Here we look at 9 crystals of space group Cm. The table shows their formation energy and volume per atom. We calculated these values with MACE-MPA-0, using MACE.

| crystal | formation energy (eV/atom) | volume per atom (Å³) |
|---|---|---|
| Sn2Pb3Se4S | −0.5101 | 28.8 |
| LuY3O6 | −3.6724 | 13.6 |
| AlGa3Sb4 | −0.1659 | 29.8 |
| Co4NiCu | 0.0512 | 11.1 |
| HfTa3NbC5 | −0.2458 | 12.0 |
| In4Se2SCl | −0.4743 | 29.9 |
| NaLaZr2O6 | −3.2664 | 14.6 |
| Al5InAs5P | −0.4463 | 23.7 |
| Zr2SiGe3 | −0.6093 | 17.8 |

Next, compare the volume per atom with the formation energy. In this table, the two show no clear relation. The volume per atom is largest for In4Se2SCl. Its value is 29.9 Å³. The volume per atom is smallest for Co4NiCu. Its value is 11.1 Å³.